### Calculated density of states at the Fermi level and volume per atom: crystals with the rock-salt structure

The table lists density of states at the Fermi level and volume per atom for 9 crystals with the rock-salt structure, calculated with optB86b-vdW in VASP 6.6.1.

| crystal | DOS at the Fermi level (states/eV per atom) | volume per atom (Å³) |
|---|---|---|
| CrN | 1.596 | 8.70 |
| VC | 0.568 | 8.88 |
| TiN | 0.423 | 9.48 |
| TiC | 0.153 | 10.07 |
| TaC | 0.322 | 11.14 |
| NbC | 0.373 | 11.18 |
| HfN | 0.309 | 11.51 |
| ZrN | 0.336 | 11.99 |
| ZrC | 0.152 | 12.94 |

Density of states at the Fermi level ranges from 0.152 states/eV per atom for ZrC to 1.596 states/eV per atom for CrN. As a tendency, volume per atom is smaller in crystals whose density of states at the Fermi level is higher. One exception: ZrN, with density of states at the Fermi level 0.336 states/eV per atom, has a volume per atom of 11.99 Å³, while TiC, with density of states at the Fermi level 0.153 states/eV per atom, has 10.07 Å³. So ZrN has the higher density of states at the Fermi level but its volume per atom is larger.